**Notes on crystals that contain sodium: band gaps**

Below you find the band gaps for 11 crystals that contain sodium. The numbers are calculated values. We used PBE0@PBE in GPAW 26.7.0. The geometry of each crystal was relaxed earlier, using PBEsol. The mean atomic mass is not a calculated result. It follows from the formula.

```
crystal    structure  mean atomic mass (u)  band gap (eV)
RbNaF2          R-3m                  36.6          8.746
NaCl       rock salt                  29.2          7.271
Na3CaYSe4      P-43m                  57.1          4.193
Na3YIn2S6       C2/m                  48.3          3.828
Na2LuAgI6      Fm-3m                 109.0          3.718
Na5InS4       P2_1/m                  35.8          3.717
NaAgH2O2    P2_12_12                  27.5          3.264
NaS         P6_3/mmc                  27.5          3.077
NaTlO2          R-3m                  64.8          2.433
NaSrAs         P-62m                  61.8          2.288
KNa2Sb       Heusler                  51.7          2.025
```

There is no clear link between the mean atomic mass and the band gap here.